### Crystals of space group Pmc2_1 that contain oxygen: volume per atom and band gap

The table lists the volume per atom and band gap of 10 crystals of space group Pmc2_1 that contain oxygen, calculated with r2SCAN in VASP.

| crystal | volume per atom (Å³) | band gap (eV) |
|---|---|---|
| SrCaC2O6 | 12.4 | 5.47 |
| MgZnO2 | 11.8 | 2.65 |
| ZnAlNO | 11.0 | 2.50 |
| ZnGaNO | 11.7 | 1.64 |
| MoSnO5 | 15.8 | 1.57 |
| Mg3FeSi2O8 | 10.4 | 1.17 |
| HgGeH2O4 | 9.8 | 0.82 |
| ZnInNO | 13.9 | 0.48 |
| ZnCdO2 | 14.0 | 0.45 |
| InCuSnO4 | 12.0 | 0.00 |

- At the upper end of the range of volume per atom lies MoSnO5 with 15.8 Å³. At the lower end lies HgGeH2O4 with 9.8 Å³.
- When the crystals are ordered by band gap, the values of the volume per atom show no clear trend.
- When one element is exchanged for the next heavier member of its group, as in ZnAlNO 11.0 Å³, ZnGaNO 11.7 Å³, ZnInNO 13.9 Å³, the volume per atom rises each time.